Elastic constant C11, bulk modulus and elastic constant C33 of crystals that contain silver

Listed here are 10 crystals that contain silver together with their elastic constant C11, bulk modulus and elastic constant C33. The calculations used PET-OMAD-S as implemented in UPET.

```
crystal           C11 (GPa)  bulk modulus (GPa)  C33 (GPa)
AlAgTe2 (I-42d)          63               47.47         58
In3AgAu2 (R3m)           89               73.51         90
SrAgTeF (P4/nmm)         91               51.41         58
TiZnCuAgS4 (I-4)         99               77.55         90
InAg (P6/mmm)           107               66.38        102
Al3Ag (P-6m2)           127               92.33        137
Mg3Ag13 (P4mm)          128               94.59        128
ZrAg (P4/nmm)           138              110.05        155
SrAgP (P6_3/mmc)        141               60.01         79
Cu2AgRu (P3m1)          266              173.52        265
```

Of all entries, Cu2AgRu has the highest bulk modulus (173.52 GPa) and AlAgTe2 the lowest (47.47 GPa). As a rule, the entries with a higher bulk modulus are also those with a higher elastic constant C33. Compare TiZnCuAgS4 with InAg. TiZnCuAgS4 has the higher bulk modulus, 77.55 GPa against 66.38 GPa, and still its elastic constant C33 of 90 GPa is lower than the 102 GPa of InAg.